Calculated with PBEsol in GPAW 26.7.0, the density of states near the Fermi level and density of 18 crystals of three elements are set out below.

| crystal | structure | DOS within 0.2 eV of the Fermi level (states/eV per atom) | density (g/cm³) |
|---|---|---|---|
| Y3Si2F | P-4m2 | 0.785 | 4.17 |
| ZrTi3Si4 | Pmm2 | 0.496 | 4.73 |
| AlGaCu | Pmmm | 0.327 | 5.53 |
| CoRu2Si6 | Immm | 0.317 | 5.72 |
| ScZnGe | P-62m | 0.791 | 5.95 |
| MnZnSe2 | P-3m1 | 0.332 | 6.19 |
| SiPbAs2 | I-42d | 0.049 | 6.61 |
| V2GeC | R3m | 0.668 | 6.70 |
| TiPtSi4 | Amm2 | 0.517 | 6.97 |
| CaRh2Ge2 | I4/mmm | 0.325 | 7.36 |
| Co2AsP | Pmn2_1 | 0.534 | 7.72 |
| SrAuGe3 | I4mm | 0.250 | 7.82 |
| Ta2MoSi6 | C222 | 0.312 | 8.25 |
| AlNi2Ag | Heusler | 0.581 | 8.27 |
| LuCrGe2 | Cmcm | 0.729 | 8.41 |
| ZnNi2Ge | Heusler | 0.470 | 9.04 |
| Fe6RuGe | P4/mmm | 1.014 | 9.08 |
| MnFeNi | P3m1 | 1.281 | 9.13 |

Within this set of crystals, the density cannot be read off from the density of states near the Fermi level. The values of density span the interval between Y3Si2F, with 4.17 g/cm³, and MnFeNi, with 9.13 g/cm³.